Each row is one of 7 crystals that contain hafnium. The columns hold formation energy, density and minimum direct gap. The values come from rev-vdW-DF2 calculations run in VASP 6.6.1.

\begin{tabular}{lrrrr}
\hline
crystal & structure & formation energy (eV/atom) & density (g/cm³) & minimum direct gap (eV) \\
\hline
MgHfO3 & P4mm & -3.07 & 6.1 & 2.3 \\
HfCl4 & P2/c & -2.00 & 4.0 & 3.9 \\
HfS2 & P2\_1/m & -1.69 & 6.8 & 1.3 \\
Hf2SeS3 & P3m1 & -1.63 & 6.4 & 1.3 \\
Hf2Se3S & Pm & -1.44 & 7.2 & 0.6 \\
Hf2PtSe2S4 & P-3m1 & -1.18 & 7.1 & 1.3 \\
ZrHfSn2S8 & Pm & -1.09 & 4.6 & 1.2 \\
\hline
\end{tabular}

The formation energy ranges from -3.07 eV/atom for MgHfO3 to -1.09 eV/atom for ZrHfSn2S8. A larger minimum direct gap tends to go with a lower formation energy. Compare HfCl4 with MgHfO3. The minimum direct gap of HfCl4, 3.9 eV, is larger than the 2.3 eV of MgHfO3. The formation energy of HfCl4, -2.00 eV/atom, is higher than the -3.07 eV/atom of MgHfO3. This goes against the tendency.